### Density, shear modulus and volume per atom of crystals of space group P6_3mc that contain carbon

The table lists density, shear modulus and volume per atom for 13 crystals of space group P6_3mc that contain carbon, calculated with PBE in GPAW. Since PBE usually overestimates volumes slightly, the densities it gives are slightly too low.

| crystal | density (g/cm³) | shear modulus (GPa) | volume per atom (Å³) |
|---|---|---|---|
| SiC | 3.15 | 184.44 | 10.563 |
| GeSiC2 | 4.53 | 162.89 | 11.420 |
| MoSiC2 | 5.23 | 84.79 | 11.742 |
| WSiC2 | 8.30 | 97.01 | 11.808 |
| TiSiC2 | 3.50 | 76.90 | 11.857 |
| VGaC2 | 4.80 | 57.54 | 12.518 |
| SiSnC2 | 5.31 | 114.28 | 13.346 |
| ZrSiC2 | 4.41 | 47.20 | 13.487 |
| NbGaC2 | 5.58 | 57.63 | 13.879 |
| TaGaC2 | 8.17 | 61.66 | 13.960 |
| SiPbC2 | 7.51 | 93.65 | 14.339 |
| NbTlC2 | 8.08 | 33.87 | 16.511 |
| Ge3C | 5.35 | 46.80 | 17.843 |

In most cases, the volume per atom decreases as the shear modulus increases. An exception: the shear modulus of SiPbC2 is higher than that of VGaC2 (93.65 GPa against 57.54 GPa), whereas its volume per atom is larger (14.339 Å³ against 12.518 Å³). The shear modulus of ZrSiC2 (47.20 GPa) is close to that of Ge3C (46.80 GPa), yet their volume per atom differs clearly, 13.487 Å³ against 17.843 Å³. The 8 crystals that contain silicon have a mean shear modulus of 107.64 GPa, the others one of 51.50 GPa.